Calculated elastic constant C13 and bulk modulus for crystals that contain antimony

Let's start with the table. It holds the elastic constant C13 and bulk modulus of 14 crystals that contain antimony, all computed with PBE in GPAW 26.7.0.

| crystal | C13 (GPa) | bulk modulus (GPa) |
|---|---|---|
| Al2GaSb2As (I-4m2) | 38.4 | 54 |
| AlGa2SbAs2 (I-4m2) | 41.0 | 58 |
| Al3SbAs2 (P3m1) | 30.1 | 60 |
| In3Sb2P (I-4m2) | 33.3 | 44 |
| KSbS2 (R-3m) | 24.4 | 40 |
| InBSbP (P3m1) | 25.2 | 71 |
| InAlSb2 (R3m) | 22.9 | 43 |
| Zr2Rh2BiSb (R3m) | 91.2 | 129 |
| K2Ca2SbAs (P4mm) | 14.4 | 20 |
| BaCd2Sb2 (P-3m1) | 20.6 | 35 |
| Al3Sb2P (I-4m2) | 42.5 | 58 |
| Al2SbAs (R3m) | 28.8 | 56 |
| Ga2SbAs (P-4m2) | 37.0 | 53 |
| GaAlSb2 (P3m1) | 21.2 | 48 |

Of all the crystals here, Zr2Rh2BiSb has the highest elastic constant C13, at 91.2 GPa, and K2Ca2SbAs has the lowest, at 14.4 GPa. In general, a higher bulk modulus comes with a higher elastic constant C13 in this table, with some exceptions. One pair that breaks the pattern is InBSbP and Al2GaSb2As. The bulk modulus of InBSbP is 71 GPa and that of Al2GaSb2As is 54 GPa, yet the elastic constant C13 of InBSbP, 25.2 GPa, is lower than the 38.4 GPa of Al2GaSb2As.